Below are calculated values of Fermi velocity and density of states near the Fermi level for 15 crystals of three elements. The calculations used PBE+SOC in Elk. Before these calculations, each structure had been relaxed with PBEsol. The mean atomic mass is not a calculated result. It follows from the formula.

| crystal | mean atomic mass (u) | mean Fermi velocity (×10⁵ m/s) | DOS within 0.2 eV of the Fermi level (states/eV per atom) |
|---|---|---|---|
| LuInAu2 (Heusler) | 170.93 | 8.8 | 0.39 |
| LiRuPb2 (Heusler) | 130.60 | 4.6 | 0.48 |
| LuInAg2 (Heusler) | 126.38 | 7.6 | 0.33 |
| MnAlAu2 (Heusler) | 118.97 | 7.2 | 0.39 |
| LuInCu2 (Heusler) | 104.22 | 7.1 | 0.33 |
| AlRu2W (Heusler) | 103.24 | 2.3 | 0.96 |
| Zn2CuAu (Heusler) | 97.82 | 13.4 | 0.23 |
| LiIn2Ru (Heusler) | 84.41 | 6.4 | 0.49 |
| AlRu2Mo (Heusler) | 81.27 | 2.5 | 0.90 |
| MnAlCd2 (Heusler) | 76.69 | 3.9 | 0.59 |
| LiY2Ru (Heusler) | 71.46 | 4.5 | 0.63 |
| TiAlRu2 (Heusler) | 69.25 | 3.3 | 0.87 |
| CoNiSe2 (P-3m1) | 68.89 | 3.3 | 0.84 |
| FeNiSe2 (P-3m1) | 68.12 | 2.5 | 1.06 |
| MnNiSe2 (P-3m1) | 67.89 | 3.4 | 0.44 |

In this table, the Fermi velocity tends to be lower where the density of states near the Fermi level is higher. LuInAu2 and LuInCu2 do not fit the tendency. The density of states near the Fermi level is 0.39 states/eV per atom for LuInAu2 and 0.33 states/eV per atom for LuInCu2. The Fermi velocity is 8.8 ×10⁵ m/s for LuInAu2 and 7.1 ×10⁵ m/s for LuInCu2, so the Fermi velocity of LuInAu2 is higher. Likewise, LiIn2Ru has a higher density of states near the Fermi level than MnNiSe2, at 0.49 states/eV per atom compared with 0.44 states/eV per atom. Its Fermi velocity of 6.4 ×10⁵ m/s is nevertheless higher than the 3.4 ×10⁵ m/s of MnNiSe2. The mean density of states near the Fermi level is 0.34 states/eV per atom for the 3 crystals that contain gold. It is 0.66 states/eV per atom for the remaining ones.